The table lists the mean nearest-neighbour distance and effective electron mass of 8 crystals that contain beryllium, which I calculated with AM05 in SIESTA.

| crystal | mean nearest-neighbour distance (Å) | electron mass (mₑ) |
|---|---|---|
| MgBeO2 (P3m1) | 1.730 | 0.40 |
| ZnBe3SO3 (Pm) | 1.736 | 0.40 |
| ZnBe3SeO3 (Pm) | 1.740 | 0.35 |
| Ca3BeF8 (Cmmm) | 2.103 | 0.62 |
| ZnBeS2 (R3m) | 2.162 | 0.38 |
| Be2TeS (P-4m2) | 2.214 | 0.28 |
| NaBeAs (half-Heusler) | 2.505 | 0.36 |
| BeCd3Te2Se2 (P3m1) | 2.605 | 0.09 |

Ca3BeF8 has the largest effective electron mass in the table (0.62 mₑ), and BeCd3Te2Se2 has the smallest effective electron mass (0.09 mₑ). Crystals with a larger effective electron mass mostly have a smaller mean nearest-neighbour distance. One exception is ZnBeS2: its effective electron mass is larger than that of ZnBe3SeO3 (0.38 mₑ against 0.35 mₑ), yet its mean nearest-neighbour distance is larger (2.162 Å against 1.740 Å).